### The density and mean nearest-neighbour distance of crystals that contain hafnium

I used the chgnet package with CHGNet 0.3.0 to calculate the density and mean nearest-neighbour distance for 14 crystals that contain hafnium. The table gives the values I obtained. I added the mean atomic mass for comparison. It is taken from the formula and is not an output of the calculations.

```
crystal,density (g/cm³),mean nearest-neighbour distance (Å),mean atomic mass (u)
HfTiO4 (I4_1md),6.9,1.989,48.4
La2HfCoO6 (Fm-3m),7.7,2.189,61.1
Hf2CN (R-3m),13.1,2.291,95.7
Zr2HfGeO8 (Amm2),6.8,1.968,46.8
HfZn2 (cubic Laves),10.3,2.751,103.1
HfTiSi2 (P2_1/c),7.3,2.509,70.6
Hf2TiO6 (P-3m1),8.9,2.123,55.6
HfC (NiAs type),12.0,2.370,95.3
NaScHf2O6 (I-42m),6.9,2.140,52.1
Hf3TiO8 (P-4m2),8.9,2.020,59.3
HfWO4 (Cmmm),9.3,2.078,71.1
ZrHfN2 (C2/m),10.3,2.267,74.4
HfFe2 (P6_3/mmc),11.3,2.603,96.7
HfMoSe4 (P4/mmm),7.2,2.793,98.4
```

As far as I can see, the mean atomic mass tends to be higher where the density is higher, with some exceptions. An example that breaks the pattern is HfWO4 compared with HfMoSe4. Its density (9.3 g/cm³) is higher than that of HfMoSe4 (7.2 g/cm³), and still its mean atomic mass (71.1 u) is lower than the 98.4 u of HfMoSe4.

Although the atoms of HfMoSe4 are heavier, it is less dense than HfWO4 because they take up more room, 22.66 Å³ per atom against 12.69 Å³. Since density is the mean atomic mass over the volume per atom, this fully explains the difference. Hf2CN is another exception: its density is higher than that of HfZn2 (13.1 g/cm³ against 10.3 g/cm³), but its mean atomic mass is lower (95.7 u against 103.1 u). I found that HfZn2 is the less dense crystal even though its atoms are heavier than those of Hf2CN. This is because each atom in HfZn2 takes up 16.60 Å³, while in Hf2CN it takes up 12.11 Å³. As density is mean atomic mass over volume per atom, the extra room is the reason. These results do not show that each crystal can be made. Some of them exist only on paper.